Crystals of the NiAs type: bulk modulus, shear modulus, lattice parameter c and Poisson's ratio

We calculated the bulk modulus, shear modulus, lattice parameter c and Poisson's ratio of 6 crystals of the NiAs type. The method was PBE+D3(BJ), and the runs were done in CP2K.

```
crystal,bulk modulus (GPa),shear modulus (GPa),c (Å),Poisson's ratio
CdSe,68.35,14.78,6.64,0.40
CdS,75.65,15.17,6.45,0.41
AuSn,84.36,22.11,5.59,0.38
InN,155.16,38.70,5.69,0.38
AlAs,90.65,40.21,5.94,0.31
AlN,248.23,196.45,4.84,0.19
```

In the table, CdSe has the largest lattice parameter c. That value is 6.64 Å. At the other end sits AlN, with 4.84 Å. Now compare the lattice parameter c with the bulk modulus. Crystals whose lattice parameter c is larger mostly have a lower bulk modulus. This is a tendency, not a strict rule. Not every pair follows this. For InN, the lattice parameter c is 5.69 Å, above the 5.59 Å of AuSn. But the bulk modulus of InN is 155.16 GPa, which is higher than the 84.36 GPa of AuSn.